## Phosphorus-doped crystals: change in volume per atom and distance to the site's neighbours

The table below lists the change in volume per atom and distance to the site's neighbours of 11 phosphorus-doped crystals, as calculated with r2SCAN in the unnamed code.

| crystal | crystal structure | defect | change in volume (%) | mean distance to neighbours (Å) |
|---|---|---|---|---|
| SiGe2Sn | P-4m2 | P-doped, cell of 32 atoms | -0.1 | 2.494 |
| GaAgO2 | Pna2_1 | P-doped, cell of 32 atoms | 2.2 | 2.296 |
| TiZnO3 | R3c | P-doped, cell of 40 atoms | 4.3 | 2.345 |
| SiGe6Sn5 | P31m | P-doped, cell of 36 atoms | 0.1 | 2.584 |
| Si6Ge3Sn | Imm2 | P-doped, cell of 30 atoms | -0.7 | 2.370 |
| CdSiN2 | Pna2_1 | P-doped, cell of 32 atoms | 4.3 | 2.161 |
| WB3 | R-3m | P-doped, cell of 32 atoms | 2.6 | 1.882 |
| Si9C | I-4m2 | P-doped, cell of 50 atoms | 0.4 | 2.368 |
| CaMoO4 | I4_1/a | P-doped, cell of 24 atoms | 7.3 | 2.228 |
| CaNi3O4 | Pm-3n | P-doped, cell of 32 atoms | 4.2 | 2.061 |
| PbTe | rock salt | P-doped, cell of 32 atoms | 0.0 | 3.171 |

P-doped PbTe is found to have the largest distance to the site's neighbours in the table (3.171 Å), while P-doped WB3 has the smallest (1.882 Å). For most entries, a larger change in volume per atom is accompanied by a smaller distance to the site's neighbours. P-doped CaMoO4 and P-doped WB3 run against this tendency. Although P-doped CaMoO4 has the larger change in volume per atom (7.3 %, compared with 2.6 % for P-doped WB3), its distance to the site's neighbours of 2.228 Å is larger than the 1.882 Å of P-doped WB3.